### Bulk modulus, shear modulus, maximum zone-centre phonon frequency without LO shift and formation energy of crystals that contain niobium

What the table holds is the bulk modulus, shear modulus, maximum zone-centre phonon frequency without LO shift and formation energy of 12 crystals that contain niobium, and every value comes from a MACE-MPA-0 calculation run in MACE.

<table>
<tr><th>crystal</th><th>structure</th><th>bulk modulus (GPa)</th><th>shear modulus (GPa)</th><th>max. phonon at Γ, no LO shift (cm⁻¹)</th><th>formation energy (eV/atom)</th></tr>
<tr><td>NbCo6Mo</td><td>P4/mmm</td><td>205.6</td><td>100</td><td>212.03</td><td>-0.030</td></tr>
<tr><td>NbCo6Ge6</td><td>P6/mmm</td><td>176.5</td><td>77</td><td>322.03</td><td>-0.224</td></tr>
<tr><td>NbAlWC</td><td>P6_3mc</td><td>183.9</td><td>97</td><td>511.19</td><td>-0.296</td></tr>
<tr><td>HfNbAl4C5</td><td>R3m</td><td>206.9</td><td>109</td><td>691.87</td><td>-0.350</td></tr>
<tr><td>Nb2MnSi6</td><td>C222</td><td>185.1</td><td>129</td><td>436.55</td><td>-0.425</td></tr>
<tr><td>NbAlCoRh</td><td>P4mm</td><td>202.2</td><td>86</td><td>304.60</td><td>-0.576</td></tr>
<tr><td>TiTaNb2N4</td><td>R-3m</td><td>314.4</td><td>112</td><td>528.79</td><td>-1.175</td></tr>
<tr><td>NbGaO4</td><td>Cmmm</td><td>173.8</td><td>82</td><td>760.29</td><td>-2.385</td></tr>
<tr><td>Rb2TaNbO6</td><td>P4/mmm</td><td>168.9</td><td>113</td><td>766.30</td><td>-2.607</td></tr>
<tr><td>Zr2NbSiO8</td><td>Cmmm</td><td>200.4</td><td>89</td><td>735.35</td><td>-2.992</td></tr>
<tr><td>ScNbO4</td><td>Pmc2_1</td><td>146.4</td><td>71</td><td>706.15</td><td>-3.110</td></tr>
<tr><td>Hf2TiNbO8</td><td>Cmmm</td><td>197.0</td><td>83</td><td>683.30</td><td>-3.280</td></tr>
</table>

- If we look down the formation energy column, NbCo6Mo has the highest formation energy, -0.030 eV/atom, while Hf2TiNbO8 has the lowest formation energy, -3.280 eV/atom.
- As a rough rule in this table, a higher maximum zone-centre phonon frequency without LO shift goes along with a lower formation energy, with some exceptions.
- Not every pair fits. With 760.29 cm⁻¹, NbGaO4 has a higher maximum zone-centre phonon frequency without LO shift than Hf2TiNbO8 (683.30 cm⁻¹), and still its formation energy of -2.385 eV/atom is higher than that of Hf2TiNbO8, -3.280 eV/atom.
- Now HfNbAl4C5 and Hf2TiNbO8 are almost equal in maximum zone-centre phonon frequency without LO shift, 691.87 cm⁻¹ and 683.30 cm⁻¹, yet their formation energy differs clearly, -0.350 eV/atom against -3.280 eV/atom.